Elastic constant C44 and mean nearest-neighbour distance of crystals with the fcc structure

Each row holds one of 9 crystals with the fcc structure, together with its elastic constant C44 and mean nearest-neighbour distance. The values come from PET-OMat-S calculations run in UPET.

\begin{tabular}{lrr}
\hline
crystal & C44 (GPa) & mean nearest-neighbour distance (Å) \\
\hline
Ir & 252.34 & 2.738 \\
Ni & 128.35 & 2.478 \\
Pd & 65.79 & 2.788 \\
Hf & 60.73 & 3.164 \\
Ag & 33.95 & 2.934 \\
Sc & 31.63 & 3.267 \\
Ac & 15.87 & 4.006 \\
La & 15.27 & 3.728 \\
Li & 11.81 & 3.051 \\
\hline
\end{tabular}

Of all entries, Ir has the highest elastic constant C44 (252.34 GPa) and Li the lowest (11.81 GPa). As a tendency, mean nearest-neighbour distance drops as elastic constant C44 grows. Entries with a higher elastic constant C44 generally show a smaller mean nearest-neighbour distance. Against this tendency, Sc has a higher elastic constant C44 than Li (31.63 GPa against 11.81 GPa) but a larger mean nearest-neighbour distance (3.267 Å against 3.051 Å).